This table holds calculated densities of states at the Fermi level of 7 crystals that contain oxygen. Method: LDA, program: SIESTA. Before these calculations, each structure was relaxed with PBEsol. Mean atomic masses come from the formulas, not from the calculations.

| crystal | structure | DOS at the Fermi level (states/eV per atom) | mean atomic mass (u) |
|---|---|---|---|
| ZnCdO2 | P4/mmm | 0.0 | 52.45 |
| ZnCuO2 | P4/mmm | 0.4 | 40.23 |
| ZrTaPb2O6 | Fm-3m | 0.4 | 78.26 |
| PtO2 | rutile | 0.5 | 75.69 |
| ZnFeO2 | P4/mmm | 0.6 | 38.31 |
| MnO2 | rutile | 0.7 | 28.98 |
| Ni2O3 | R-3c | 0.8 | 33.08 |

Of all crystals here, Ni2O3 has the highest density of states at the Fermi level and ZnCdO2 the lowest. Where the density of states at the Fermi level is higher, the mean atomic mass is usually lower. The trend fails for ZrTaPb2O6 against ZnCdO2. Density of states at the Fermi level: 0.4 states/eV per atom and 0.0 states/eV per atom. Mean atomic mass: 78.26 u and 52.45 u. So ZrTaPb2O6 has the higher density of states at the Fermi level, yet its mean atomic mass is higher. Among the 3 crystals that contain zinc, the mean density of states at the Fermi level is 0.3 states/eV per atom. Among the others it is 0.6 states/eV per atom.